Computed bulk modulus and Young's modulus for crystals of space group Cm that contain nitrogen

I calculated the bulk modulus and Young's modulus of 10 crystals of space group Cm that contain nitrogen with PET-OMAD-S in UPET, and the table below lists the results. I took the mean atomic mass from the formula, not from the calculations.

| crystal | bulk modulus (GPa) | Young's modulus (GPa) | mean atomic mass (u) |
|---|---|---|---|
| Al3Ga3AsN5 | 148.8 | 202 | 36.26 |
| Al2Ga2SbN3 | 85.0 | 106 | 44.65 |
| TaW3CN3 | 278.5 | 161 | 98.31 |
| Al4GaIn2BN8 | 182.5 | 238 | 33.13 |
| Zr2WMoN4 | 282.2 | 411 | 64.78 |
| Zr2TaNbN4 | 266.0 | 377 | 64.04 |
| Y3Sc2Al3N8 | 183.5 | 270 | 34.35 |
| GaIn3N4 | 138.1 | 153 | 58.78 |
| YGaInN3 | 138.3 | 125 | 52.58 |
| AlGa3In2N6 | 162.8 | 207 | 45.82 |

I get the lowest bulk modulus for Al2Ga2SbN3 (85.0 GPa) and the highest bulk modulus for Zr2WMoN4 (282.2 GPa). I see a tendency for the Young's modulus to be higher where the bulk modulus is higher. TaW3CN3 and Al4GaIn2BN8 do not fit the trend: bulk modulus 278.5 GPa against 182.5 GPa, yet Young's modulus 161 GPa against 238 GPa, so the Young's modulus of TaW3CN3 is lower. Taking only the 6 crystals that contain gallium, I get a mean bulk modulus of 142.6 GPa. The others give 252.6 GPa.